## Computed minimum direct gaps for crystals that contain scandium

With r2SCAN in VASP, the minimum direct gaps were calculated for 17 crystals that contain scandium. The table collects the results. Before these calculations, the crystal structures had been relaxed with PBE. No calculation is needed for the mean atomic mass, which follows from the formula alone.

| crystal | mean atomic mass (u) | minimum direct gap (eV) |
|---|---|---|
| KScBr4 (Cmmm) | 67.3 | 2.81 |
| LaLuSc2O6 (I-42m) | 50.0 | 3.90 |
| Sc4In3N7 (R3m) | 44.5 | 1.80 |
| ScGa3O6 (R3) | 35.0 | 3.80 |
| Sc2AlN3 (C2/m) | 26.5 | 1.36 |
| KScO2 (R-3m) | 29.0 | 4.62 |
| LaScTa2O8 (P2) | 56.1 | 4.50 |
| ScAlBi2O6 (P4/mmm) | 58.6 | 1.38 |
| YScN2 (P4/mmm) | 40.5 | 0.45 |
| Sc3AlN4 (P-6m2) | 27.2 | 2.12 |
| LaScAl2O6 (P-3m1) | 33.4 | 4.39 |
| Y2ScInN4 (R3m) | 49.2 | 1.93 |
| Sc3GaO6 (R3) | 30.1 | 4.90 |
| YSc3AlN5 (R3m) | 32.1 | 1.54 |
| ScAlN2 (C2/m) | 25.0 | 2.87 |
| ScTaO4 (P2/c) | 48.3 | 4.55 |
| ScInO3 (R32) | 41.6 | 3.60 |

The largest minimum direct gap in the table belongs to Sc3GaO6, at 4.90 eV, and the smallest to YScN2, at 0.45 eV. Sorting the entries by mean atomic mass does not put them in any recognisable order of minimum direct gap.

Of the entries, 7 contain nitrogen. Their mean minimum direct gap is 1.72 eV, while the remaining crystals average 3.84 eV. Similar mean atomic mass (49.2 u for Y2ScInN4, 48.3 u for ScTaO4) goes here with a clearly different minimum direct gap (1.93 eV and 4.55 eV).